## Crystals of space group I4mm that contain bismuth: band gap, elastic constant C13, elastic constant C33 and elastic constant C11

For 6 crystals of space group I4mm that contain bismuth, the table reports the band gap, elastic constant C13, elastic constant C33 and elastic constant C11. These are calculated values: the unnamed code was used with PBE throughout.

| crystal | band gap (eV) | C13 (GPa) | C33 (GPa) | C11 (GPa) |
|---|---|---|---|---|
| Ca4BiAsO | 1.09 | 22.68 | 80.6 | 98 |
| Ca4BiSbO | 0.92 | 23.57 | 59.8 | 94 |
| HfPtBi | 0.00 | 59.08 | 99.0 | 156 |
| La4BiSb | 0.00 | 31.49 | 100.7 | 76 |
| Ca4BiPO | 1.08 | 22.84 | 87.7 | 100 |
| HfPdBi | 0.00 | 67.89 | 94.1 | 138 |

As a general tendency, the elastic constant C13 is lower where the band gap is larger. Consider Ca4BiPO 1.08 eV, Ca4BiAsO 1.09 eV, Ca4BiSbO 0.92 eV. Here a single element moves down its group, yet the band gap follows no single direction.